# Work function and surface energy of films with (100) faces that contain cobalt

The table below lists the work function and surface energy of 8 films with (100) faces that contain cobalt, which we calculate with LDA in GPAW.

```
crystal	crystal structure	film	work function (eV)	surface energy (J/m²)
Al8Co3(100)	C2/m	4.0 Å	4.395	1.7
Al5Co2(100)	C2/m	11.1 Å	4.388	1.7
CoNi2Si6(100)	Immm	3.8 Å	4.914	1.8
CoGe(100)	C2/m	11.3 Å	4.804	2.2
Co3Ni2Si10(100)	C2/m	10.8 Å	5.144	2.2
CoRh(100)	Pmmn	5.2 Å	4.995	3.0
Al2CoRu(100)	P2_1	9.3 Å	4.677	3.1
Co4Ru3(100)	C2/m	12.4 Å	5.183	3.3
```

Most crystals that have a larger work function also show a higher surface energy. The tendency does not hold for Co3Ni2Si10(100) and Al2CoRu(100). With 5.144 eV against 4.677 eV, Co3Ni2Si10(100) has the larger work function, yet its surface energy (2.2 J/m²) is lower than that of Al2CoRu(100) (3.1 J/m²). The table places Co4Ru3(100) at one end of the work function range, with 5.183 eV, and Al5Co2(100) at the other, with 4.388 eV. The 3 crystals that contain aluminium have a mean work function of 4.487 eV, the others one of 5.008 eV.